The table below lists the density, width of the top valence band, shortest interatomic distance and band gap of 9 crystals that contain fluorine, all calculated with PBEsol in the unnamed plane-wave code.

| crystal | structure | density (g/cm³) | top valence band width (eV) | shortest distance (Å) | band gap (eV) |
|---|---|---|---|---|---|
| CaZrF6 | Fm-3m | 2.64 | 0.17 | 2.010 | 7.0 |
| MgF2 | rutile | 3.14 | 0.85 | 1.990 | 6.9 |
| BaF2 | fluorite | 5.04 | 0.26 | 2.658 | 6.8 |
| PbF2 | Pnma | 8.58 | 0.62 | 2.412 | 4.2 |
| PbF2 | fluorite | 7.94 | 2.08 | 2.554 | 4.3 |
| KF | rock salt | 2.58 | 0.37 | 2.653 | 6.2 |
| ScF3 | ReO3 type | 2.60 | 0.57 | 2.010 | 6.3 |
| BaCuSF | P4/nmm | 5.73 | 1.20 | 2.394 | 1.5 |
| BaF2 | Pnma | 5.56 | 0.24 | 2.580 | 7.1 |

In most cases, a larger band gap goes together with a smaller width of the top valence band. One deviation concerns MgF2 and KF, where the band gap is larger for MgF2 (6.9 eV, compared with 6.2 eV for KF) but the width of the top valence band of MgF2 (0.85 eV) is larger than that of KF (0.37 eV). Among these crystals, BaF2 (Pnma) has the largest band gap, 7.1 eV, and BaCuSF the smallest band gap, 1.5 eV.

Band gaps calculated with PBEsol are usually smaller than measured ones.